Band gap and effective electron mass of crystals that contain selenium

This table gathers calculated values of the band gap and effective electron mass for 8 crystals that contain selenium. All of them come from LDA calculations run in Quantum ESPRESSO 7.5. The structures used here were relaxed beforehand with PBEsol, a separate method from the one used for the properties.

```
crystal    structure  band gap (eV)  electron mass (mₑ)
ZnCdSe2         P3m1            0.5               0.056
Zn2SeS         P-4m2            1.4               0.120
Na2MgSeS  I2_12_12_1            2.3               0.254
MgHgSe2        P-4m2            0.4               0.057
Zn4Te3Se          Pm            0.7               0.084
Cd4SeS3           Pm            0.7               0.083
CsSb2Se4         P-1            0.8               0.534
LiScSeS        P-6m2            0.7               1.042
```

In general, a larger effective electron mass goes along with a larger band gap in these crystals, with some exceptions. Not every pair fits the tendency. The effective electron mass of LiScSeS (1.042 mₑ) is larger than that of Zn2SeS (0.120 mₑ), but the band gap of LiScSeS, 0.7 eV, is smaller than the 1.4 eV found for Zn2SeS. The largest band gap in this set belongs to Na2MgSeS (2.3 eV), and the smallest band gap belongs to MgHgSe2 (0.4 eV). Averaged over the 4 crystals that contain sulfur, the band gap is 1.3 eV. For the rest of the table the mean is 0.6 eV.